**Minimum direct gaps in crystals that contain titanium, computed values**

Here you find calculated minimum direct gaps for 12 crystals that contain titanium. The method is AM05, and the program is Quantum ESPRESSO. The crystal structures were relaxed beforehand with another method, PBEsol. The mean atomic mass is taken from the formula. It is not a result of the calculations.

```
crystal,minimum direct gap (eV),mean atomic mass (u)
Ba3ZrTi2O9 (P4mm),2.05,50
Ba2TiSnO6 (P4/mmm),2.10,54
ZrTiS4 (P-4m2),0.29,45
TiO2 (P3_221),3.52,27
TiFe2PbO6 (R3),0.79,46
ZrTiPb2O6 (P4mm),2.07,65
TiO2 (Fd-3m),3.34,27
BaCa2Ti3O9 (Cmmm),2.06,34
BaSr2Ti3O9 (P4/mmm),2.10,40
TiSnPb2O6 (P4/mmm),1.86,68
KLaTiO4 (P4/nmm),2.59,41
ZrHfTiSiSe8 (I-4),0.22,81
```

TiO2 (P3_221) has the largest minimum direct gap in the table, with 3.52 eV. ZrHfTiSiSe8 has the smallest minimum direct gap, with 0.22 eV. As a rule, a larger minimum direct gap comes with a lower mean atomic mass. There may be exceptions. Compare ZrTiPb2O6 (minimum direct gap 2.07 eV, mean atomic mass 65 u) with ZrTiS4 (minimum direct gap 0.29 eV, mean atomic mass 45 u). ZrTiPb2O6 has the larger minimum direct gap, yet the higher mean atomic mass.